Computed Fermi velocity and density of states near the Fermi level for a set of crystals that contain hafnium

This table gives Fermi velocity and density of states near the Fermi level for 8 crystals that contain hafnium. The values are not measured. They were calculated with rev-vdW-DF2, using VASP 6.6.1. The crystal structures were relaxed beforehand with a different method, PBE. Only the mean atomic mass does not come from the calculations. It is computed from the formula.

| crystal | structure | mean atomic mass (u) | mean Fermi velocity (×10⁵ m/s) | DOS within 0.2 eV of the Fermi level (states/eV per atom) |
|---|---|---|---|---|
| HfCoSi | half-Heusler | 89 | 1.75 | 1.40 |
| HfN | rock salt | 96 | 10.62 | 0.31 |
| HfCrCN | R3m | 64 | 3.12 | 0.49 |
| HfMoCN | R3m | 75 | 5.03 | 0.39 |
| HfNbCN | R3m | 74 | 6.49 | 0.34 |
| BaHfZn2 | P4/mmm | 112 | 3.98 | 0.68 |
| HfWCN | R3m | 97 | 6.27 | 0.32 |
| CaHfPN | R3m | 66 | 5.48 | 0.16 |

The density of states near the Fermi level and the Fermi velocity tend to move in opposite directions: a higher density of states near the Fermi level usually goes with a lower Fermi velocity. Compare HfNbCN and CaHfPN. HfNbCN has the higher density of states near the Fermi level, 0.34 states/eV per atom against 0.16 states/eV per atom. Its Fermi velocity, however, is higher: 6.49 ×10⁵ m/s against 5.48 ×10⁵ m/s. Consider the series HfCrCN 3.12 ×10⁵ m/s, HfMoCN 5.03 ×10⁵ m/s, HfWCN 6.27 ×10⁵ m/s. One element is replaced by the next one down the same group, and each time the Fermi velocity increases. HfN has the highest Fermi velocity, 10.62 ×10⁵ m/s. HfCoSi has the lowest, 1.75 ×10⁵ m/s.